Using MACE-MPA-0 as implemented in MACE 0.3.16, the transverse speed of sound, shear modulus and Poisson's ratio of 14 crystals that contain tin were calculated. The results are shown below.

| crystal | structure | transverse speed of sound (km/s) | shear modulus (GPa) | Poisson's ratio |
|---|---|---|---|---|
| GeSn3O8 | Cmmm | 3.8 | 94 | 0.2796 |
| Ba2ZrSnO6 | P4/mmm | 3.6 | 82 | 0.2503 |
| SnO2 | Pbca | 3.3 | 70 | 0.3005 |
| Mg2SiSnO6 | Cc | 3.5 | 48 | 0.2565 |
| Y2SnPbO6 | R-3 | 2.7 | 44 | 0.3153 |
| Mn3Cu3Sn2 | Amm2 | 2.2 | 38 | 0.2801 |
| Ga2Cd3SnO8 | Cm | 2.4 | 36 | 0.3744 |
| GeSn3C2 | Imm2 | 2.4 | 35 | 0.3317 |
| Ni2AgSn | Pmm2 | 1.9 | 33 | 0.3732 |
| GeSnS2 | P4/mmm | 2.4 | 26 | 0.3269 |
| Mn3CuAu2Sn2 | Amm2 | 1.5 | 25 | 0.3589 |
| InAuPd2Sn | P3m1 | 1.5 | 23 | 0.3758 |
| NiAuSn | I4/mmm | 1.3 | 20 | 0.3994 |
| Ge3Sn4Pb3 | Imm2 | 1.2 | 9 | 0.3763 |

Crystals with a higher transverse speed of sound mostly also have a higher shear modulus. For GeSn3C2 (transverse speed of sound 2.4 km/s, shear modulus 35 GPa) and Mn3Cu3Sn2 (transverse speed of sound 2.2 km/s, shear modulus 38 GPa), the tendency fails: the higher transverse speed of sound belongs to GeSn3C2, yet its shear modulus is lower. Averaged over the 6 crystals that contain oxygen, the shear modulus is 62 GPa, compared with 26 GPa for the rest.